The table lists the mean nearest-neighbour distance and layer spacing of 13 sheets that contain sulfur, as calculated with MACE-MPA-0+D3(BJ) in MACE 0.3.16.

| crystal | form | mean nearest-neighbour distance (Å) | layer spacing (Å) |
|---|---|---|---|
| Ga2NiS4 | 2 layers | 2.281 | 11.9181 |
| InS | turned 180°, S over In | 2.535 | 8.3005 |
| Ga2SeS | 2 layers | 2.410 | 8.0450 |
| TiS5 | 3 layers | 2.247 | 6.5547 |
| MoSeS | 3 layers | 2.449 | 6.3065 |
| MoS2 | 2 layers | 2.411 | 6.1330 |
| ZrS2 | turned 180°, S over S | 2.561 | 6.0969 |
| WS2 | 2 layers | 2.408 | 6.0061 |
| HfS2 | 4 layers | 2.537 | 5.7440 |
| ZrHfS4 | 2 layers | 2.540 | 5.7037 |
| SnS2 | 2 layers | 2.578 | 5.6407 |
| PtS2 | 3 layers | 2.396 | 4.9255 |
| Au2SO4 | 2 layers | 1.664 | 4.8736 |

The mean nearest-neighbour distance ranges from 1.664 Å for Au2SO4 to 2.578 Å for SnS2. Within this set of crystals, the layer spacing shows no evident dependence on the mean nearest-neighbour distance. A close match in the mean nearest-neighbour distance is found between Ga2SeS and PtS2 (2.410 Å and 2.396 Å). Their layer spacings, 8.0450 Å and 4.9255 Å, are clearly apart.